## Films that contain lead: ionisation energy, electron affinity and band gap

For 15 films that contain lead, the table gives the ionisation energy, electron affinity and band gap. These are calculated values, obtained with LAK in VASP 6.6.1. Be aware that the structures were not relaxed with the same method. The relaxation was done earlier with r2SCAN.

```
crystal,crystal structure,film,ionisation energy (eV),electron affinity (eV),band gap (eV)
Li2GePbS4(100),I-42m,16.2 Å,6.62,4.3,2.343
PbSbS2Br(100),C2/m,20.5 Å,5.24,4.2,1.084
Cd4PbS5(010),C2/m,7.8 Å,5.28,4.0,1.296
Pb3TeSe2(001),Immm,19.8 Å,4.58,3.8,0.733
Sn4PbTe4Se(100),I4/mmm,8.8 Å,4.43,3.8,0.634
SnPbTeSe(100),P4/nmm,8.8 Å,4.41,3.6,0.786
Cd2Pb3Se5(010),C2/m,12.0 Å,4.84,3.3,1.509
Pb2TeS(11-20),R-3m,8.9 Å,4.80,3.3,1.504
PbHBrO(100),Pnma,3.6 Å,6.26,3.2,3.054
Pb3Se2S(11-20),P-3m1,8.5 Å,4.75,3.2,1.579
SnPbTe2(110),P4/mmm,6.4 Å,4.09,3.2,0.918
HgPbS2(11-20),R3m,4.1 Å,5.40,3.1,2.313
PbSO3(010),P2_1/m,5.4 Å,6.45,2.7,3.737
PbS(001),rock salt,5.9 Å,4.64,2.4,2.207
PbF2(010),Pnma,9.6 Å,6.34,1.6,4.746
```

Looking down the table, you will see that a higher ionisation energy mostly comes with a larger band gap, although not in every case. Compare PbS(001) with PbSbS2Br(100). The band gap is 2.207 eV for PbS(001) and 1.084 eV for PbSbS2Br(100), so PbS(001) has the larger band gap. Even so, its ionisation energy is lower: 4.64 eV against 5.24 eV. For the 5 entries that contain tellurium, the band gap averages 0.915 eV. For all other entries the average is 2.387 eV.